# Crystals of four elements: calculated shear modulus and transverse speed of sound

Covered here: 14 crystals of four elements, each with its shear modulus and transverse speed of sound as calculated by SevenNet-l3i5 in SevenNet.

```
crystal      structure  shear modulus (GPa)  transverse speed of sound (km/s)
MgScGaO4           R3m                62.86                               3.9
MgZnGeO4          Imma                75.57                               3.9
KLaZr2O6        P4/mmm                77.46                               3.9
TiTa2Mo2C5      I4/mmm               123.26                               3.5
TaWMo2P4          Pmm2                94.87                               3.2
Ta2W2Si7Ge        Imm2                92.05                               3.1
ScGaInN3          P3m1                49.69                               2.8
La4B2N2O3           Cm                47.42                               2.6
Cd4SiSnO8         P2/m                45.34                               2.6
Sr2TaRuO6         C2/m                44.64                               2.5
ScNbPb2O6         Amm2                38.02                               2.3
Sr2NiCuSb2       P-6m2                22.90                               2.0
CsLaBi2O7       P4/mmm                25.65                               2.0
Ni3CuAg2Sn2       Pmm2                27.98                               1.7
```

Crystals with a higher shear modulus mostly have a higher transverse speed of sound as well, though not without exceptions. Consider TaWMo2P4 and MgScGaO4. Although the shear modulus of TaWMo2P4 is higher (94.87 GPa against 62.86 GPa), its transverse speed of sound is lower: 3.2 km/s against 3.9 km/s. Among all entries, TiTa2Mo2C5 shows the highest shear modulus (123.26 GPa) and Sr2NiCuSb2 the lowest (22.90 GPa).